## Crystals of space group I4/mcm and their calculated minimum optical phonon frequency and Drude plasma energy

For 14 crystals of space group I4/mcm, the minimum optical phonon frequency and Drude plasma energy were computed at the PBEsol level with the unnamed plane-wave code. The results are collected in the table.

| crystal | min. optical phonon at Γ (cm⁻¹) | Drude plasma energy (eV) |
|---|---|---|
| In2Cu | 72.63 | 8.96 |
| Al2Cu | 146.10 | 8.75 |
| In2Ag | 51.71 | 8.14 |
| In2Rh | 71.37 | 6.63 |
| InAu2 | 33.19 | 6.61 |
| In2Ni | 88.52 | 6.45 |
| In2Ir | 64.54 | 6.27 |
| MgSb2 | −41.36 | 5.94 |
| In2Co | 42.91 | 5.36 |
| Na2Zn | 57.53 | 5.29 |
| CoSn2 | 104.17 | 4.53 |
| CuIr2 | 55.38 | 3.99 |
| Zr2Ni | 125.18 | 3.45 |
| Hf2Ni | 93.82 | 2.32 |

Of all entries, the Drude plasma energy is highest for In2Cu (8.96 eV) and lowest for Hf2Ni (2.32 eV). The values in the table give no indication of a clear link between the Drude plasma energy and the minimum optical phonon frequency. Where a phonon frequency is shown as negative, an imaginary frequency is meant. A structure with an imaginary frequency is not stable in the form in which it was calculated.